Here we look at 8 crystals of space group P3m1. For each one, the table gives the elastic constant C11 and minimum optical phonon frequency as calculated with PET-OMat-S using UPET.

```
crystal	C11 (GPa)	min. optical phonon at Γ (cm⁻¹)
NiCuSn	86	88
Co7Au2Sn3	205	38
FeNiMo	214	76
MnFe2Co7	227	44
Mn5Co9	237	39
Al2GaSbN4	263	53
TiTaC	375	190
CoRu6Mo3	395	21
```

Comparing elastic constant C11 and minimum optical phonon frequency in this table, no clear relation between the two appears. A quick scan shows that the elastic constant C11 ranges from 86 GPa for NiCuSn up to 395 GPa for CoRu6Mo3.